For 12 crystals of space group Pm-3m, heat capacity at 300 K and Debye temperature were calculated with PBEsol in VASP 6.6.1 and are given in the table. The mean atomic mass was derived from the formula alone.

```
crystal	isobaric heat capacity at 300 K (J/(K·mol of atoms))	elastic Debye temperature (K)	mean atomic mass (u)
Sn3PbTe4	25.57	215.47	134.22
K8TeSe3	25.25	180.50	56.44
HgPb3F8	24.93	218.34	81.18
Ba4TeS3	24.85	227.62	96.64
La4BiSb3	24.74	212.61	141.24
Sc4Sb3P	24.02	333.57	72.01
Li8Te3S	22.73	314.46	39.20
Y3AlC	22.71	443.91	61.14
SrCa3O4	22.05	585.72	33.98
MgNi3B	21.47	431.45	42.24
Hf4CN3	19.67	536.58	96.00
Hf3NbC4	19.01	601.84	84.55
```

On the whole, a higher heat capacity at 300 K went with a lower Debye temperature in this table. The comparison of HgPb3F8 with La4BiSb3 ran the other way. With 24.93 J/(K·mol of atoms) against 24.74 J/(K·mol of atoms), HgPb3F8 had the higher heat capacity at 300 K, yet its Debye temperature of 218.34 K was higher than the 212.61 K of La4BiSb3. Crystals that contain carbon, 3 in all, averaged 527.44 K in Debye temperature, against 302.19 K for the remaining ones. At the top of the range in Debye temperature stood Hf3NbC4 with 601.84 K, and at the bottom K8TeSe3 with 180.50 K.